## Effective electron mass, volume per atom and band gap of crystals that contain aluminium

For 20 crystals that contain aluminium, we calculated the effective electron mass, volume per atom and band gap with r2SCAN, running VASP. Here is what came out. Whether all of these crystals can be made is not something these calculations tell us, and some are known only on paper.

```
crystal	electron mass (mₑ)	volume per atom (Å³)	band gap (eV)
AlCuF4 (P-43m)	0.561	13.54	0.868
ScAlO3 (R32)	2.015	10.10	4.950
AlB3As2N2 (Cm)	0.517	10.98	0.367
Sc2AlInO6 (P-6m2)	0.598	11.76	2.996
YAl3O6 (R3)	0.472	9.58	5.894
Al2GaSbP2 (Imm2)	0.203	23.07	1.076
Al2In4As5P (P3m1)	0.068	26.06	0.820
MgAl2C2 (P-3m1)	0.360	11.35	2.122
AlGaIn4N6 (P3)	0.104	13.92	0.799
AlGaPN (Pmc2_1)	0.278	15.10	0.577
Ta3NbAl4O16 (Immm)	0.959	10.32	2.150
AlBN2 (Cm)	0.753	8.66	2.778
Al4SbAs3 (P-43m)	0.199	24.44	1.078
AlIn5As5P (Pmm2)	0.041	26.96	0.465
TiAlAu (half-Heusler)	0.732	18.62	0.849
Al3GaPN3 (P1)	0.257	12.65	0.635
Y2ScAlO6 (P4/mmm)	0.516	11.39	2.908
Al2GaBAs4 (Cm)	0.213	20.47	0.543
Mg3ScAl3In2O12 (Cm)	0.375	11.03	3.755
Al2In6AsP7 (P3m1)	0.115	24.65	1.449
```

Where the effective electron mass is larger, the volume per atom is usually smaller. Compare TiAlAu with MgAl2C2. The effective electron mass is larger for TiAlAu (0.732 mₑ against 0.360 mₑ), but the volume per atom of TiAlAu is larger (18.62 Å³ against 11.35 Å³).